All entries in the table come from PBE calculations in the unnamed plane-wave code and give the lattice parameter a, c/a ratio and density of 13 crystals with the hcp structure.

| crystal | a (Å) | c/a | density (g/cm³) |
|---|---|---|---|
| Tm | 3.668 | 1.627 | 8.1 |
| Y | 3.656 | 1.553 | 4.5 |
| Lu | 3.507 | 1.557 | 10.0 |
| Sc | 3.319 | 1.556 | 3.0 |
| Zr | 3.231 | 1.601 | 6.5 |
| Hf | 3.204 | 1.582 | 13.2 |
| Mg | 3.186 | 1.639 | 1.8 |
| Cd | 3.016 | 1.930 | 8.1 |
| Re | 2.775 | 1.615 | 20.7 |
| Os | 2.755 | 1.577 | 22.1 |
| Ru | 2.722 | 1.576 | 12.2 |
| Co | 2.494 | 1.617 | 9.0 |
| Be | 2.265 | 1.572 | 1.9 |

No clear trend connects lattice parameter a with density in this set. Tm has the largest lattice parameter a (3.668 Å) and Be the smallest lattice parameter a (2.265 Å). For Os and Ru, the lattice parameter a is almost the same, 2.755 Å and 2.722 Å, whereas the density is clearly different, 22.1 g/cm³ and 12.2 g/cm³.